**Data set of films that contain oxygen with work function, surface energy and density of states near the Fermi level**

With RPBE in SIESTA, the work function, surface energy and density of states near the Fermi level were calculated for 6 films that contain oxygen. The table collects the results.

```
crystal,crystal structure,film,work function (eV),surface energy (J/m²),DOS within 0.2 eV of the Fermi level (states/eV per atom)
HfWO4(100),Cmmm,10.2 Å,4.503,0.806,0.478
Ti2O3(0001),R-3c,9.3 Å,2.436,1.385,1.087
PtOsO4(010),Cmmm,9.7 Å,5.987,0.800,0.859
VMnO4(100),Cmmm,6.3 Å,6.189,0.393,0.296
VO2(001),P4_2/mnm,7.1 Å,4.776,1.110,0.440
CuO(101),P4_2/mmc,7.7 Å,5.311,0.649,0.722
```

The highest surface energy in the table belongs to Ti2O3(0001), at 1.385 J/m², and the lowest to VMnO4(100), at 0.393 J/m². On the whole, surface energy and work function move in opposite directions: where the surface energy is higher, the work function tends to be smaller. Not every pair follows this. PtOsO4(010) has a higher surface energy than CuO(101), 0.800 J/m² against 0.649 J/m², yet its work function is larger: 5.987 eV against 5.311 eV.